**Tabulated electron affinity and minimum direct gap for sheets that contain bismuth**

The following table gives the calculated electron affinity and minimum direct gap of 6 sheets that contain bismuth. The calculations were carried out with SCAN in VASP 6.6.1. All calculations were performed on structures that had been relaxed with PBE+D3(BJ) beforehand.

```
crystal              form  electron affinity (eV)  minimum direct gap (eV)
BiI3             2 layers                   4.071                    2.571
BiSbTeSe2    single layer                   4.731                    1.252
Bi2Sb2Te3S3  single layer                   4.713                    1.219
BiSbTe3      single layer                   4.308                    1.009
Bi2Te2Se         2 layers                   4.593                    0.618
BiSbTe2Se        2 layers                   4.472                    0.547
```

The values of the minimum direct gap are scattered without apparent order when they are set against the electron affinity. At one end of the range lies BiI3, with a minimum direct gap of 2.571 eV, and at the other end lies BiSbTe2Se, with a minimum direct gap of 0.547 eV. A mean minimum direct gap of 0.806 eV is obtained for the 3 crystals that contain selenium, as compared with 1.600 eV for the others.